# Computed density, mean nearest-neighbour distance and minimum direct gap of crystals that contain tungsten

All values in this table were calculated with LDA, using SIESTA. It covers the density, mean nearest-neighbour distance and minimum direct gap of 10 crystals that contain tungsten.

| crystal | density (g/cm³) | mean nearest-neighbour distance (Å) | minimum direct gap (eV) |
|---|---|---|---|
| W3MoS8 (P-6m2) | 7.42 | 2.39 | 1.6 |
| WMoS4 (P-3m1) | 6.70 | 2.39 | 1.6 |
| BaCaW2O8 (I-4) | 6.60 | 1.91 | 4.1 |
| Li2WGeO6 (R-3) | 6.48 | 1.90 | 3.1 |
| W2MoO9 (P-3m1) | 6.22 | 1.89 | 0.4 |
| InCuW2O8 (P2) | 8.33 | 1.89 | 0.8 |
| WTeSe (R3m) | 9.83 | 2.60 | 1.4 |
| Ba2CaWO6 (I4/m) | 6.98 | 2.12 | 2.9 |
| MgZnW2O8 (P2) | 7.65 | 1.87 | 3.1 |
| W3MoO12 (P4mm) | 6.39 | 1.82 | 0.2 |

The minimum direct gap was largest for BaCaW2O8 (4.1 eV) and smallest for W3MoO12 (0.2 eV). The data showed no consistent trend between the mean nearest-neighbour distance and the minimum direct gap. Similar mean nearest-neighbour distance did not mean similar minimum direct gap here: BaCaW2O8 and W2MoO9 had 1.91 Å and 1.89 Å, but 4.1 eV and 0.4 eV. Of the entries, 4 contain molybdenum. Their mean minimum direct gap was 1.0 eV, against 2.6 eV for the others.